For 9 crystals of space group R3 that contain germanium, the formation energy, volume per atom, density and minimum optical phonon frequency were calculated with SevenNet-l3i5, using SevenNet. The values are given in the table below.

| crystal | formation energy (eV/atom) | volume per atom (Å³) | density (g/cm³) | min. optical phonon at Γ (cm⁻¹) |
|---|---|---|---|---|
| Ru8Si7Ge | -0.597 | 13.53 | 8.265 | 80.36 |
| Co4Si3Ge | -0.525 | 11.29 | 7.215 | 155.10 |
| Co3NiSi3Ge | -0.496 | 11.39 | 7.152 | 145.50 |
| MgHgGeSnO6 | -1.545 | 11.92 | 7.138 | 77.73 |
| In2CdGeO6 | -1.479 | 12.52 | 6.771 | 89.69 |
| ZnCdGe2O6 | -1.479 | 11.15 | 6.243 | 83.03 |
| MgZnGe2O6 | -1.841 | 10.22 | 5.375 | 122.17 |
| Ge3Sn3P8 | 0.188 | 22.11 | 4.409 | 18.22 |
| Mg2GeSnS6 | -0.671 | 20.46 | 3.509 | 79.22 |

For most entries, a higher minimum optical phonon frequency is accompanied by a smaller volume per atom. Ru8Si7Ge and MgHgGeSnO6 run against this tendency. Although Ru8Si7Ge has the higher minimum optical phonon frequency (80.36 cm⁻¹, compared with 77.73 cm⁻¹ for MgHgGeSnO6), its volume per atom of 13.53 Å³ is larger than the 11.92 Å³ of MgHgGeSnO6. Of the crystals listed, Co4Si3Ge has the highest minimum optical phonon frequency, at 155.10 cm⁻¹, and Ge3Sn3P8 the lowest, at 18.22 cm⁻¹.